For 18 crystals that contain sodium, the volume per atom and density were calculated with PBE, using VASP 6.6.1, and are summarised in the table. Mean atomic masses are given for reference and were obtained from the formulae, not from the calculations.

| crystal | structure | volume per atom (Å³) | mean atomic mass (u) | density (g/cm³) |
|---|---|---|---|---|
| NaH3 | P6_3/mmc | 9.27 | 7 | 1.17 |
| NaB3 | R-3m | 9.85 | 14 | 2.34 |
| NaBe4 | P4/mmm | 12.63 | 12 | 1.55 |
| Na2B3 | P-3m1 | 13.40 | 16 | 1.94 |
| NaBe | CsCl type | 19.35 | 16 | 1.37 |
| NaW | P6/mmm | 19.57 | 103 | 8.78 |
| NaS5 | P6/mmm | 20.64 | 31 | 2.46 |
| Na2S | antifluorite | 23.60 | 26 | 1.83 |
| Na2S | P1 | 23.78 | 26 | 1.82 |
| Na4IN | F-43m | 24.78 | 39 | 2.60 |
| Na2H | P4/mmm | 25.22 | 16 | 1.03 |
| NaSc3 | P4/mmm | 25.90 | 39 | 2.53 |
| Na3Cl2 | P-3m1 | 27.32 | 28 | 1.70 |
| NaAu | Cm | 27.70 | 110 | 6.59 |
| Na3Sc | Cu3Au type | 31.79 | 28 | 1.49 |
| NaI | Imm2 | 34.60 | 75 | 3.60 |
| Na2Cd | rutile | 37.06 | 53 | 2.37 |
| BaNa3 | P6/mmm | 46.26 | 52 | 1.85 |

At the ends of the range of the volume per atom stand BaNa3 (46.26 Å³) and NaH3 (9.27 Å³). On the whole, the volume per atom is larger where the mean atomic mass is higher, although the tendency is not strict. The tendency does not hold for NaW compared with Na3Sc. With mean atomic mass values of 103 u and 28 u, their volumes per atom are 19.57 Å³ and 31.79 Å³, so the volume per atom of NaW is smaller.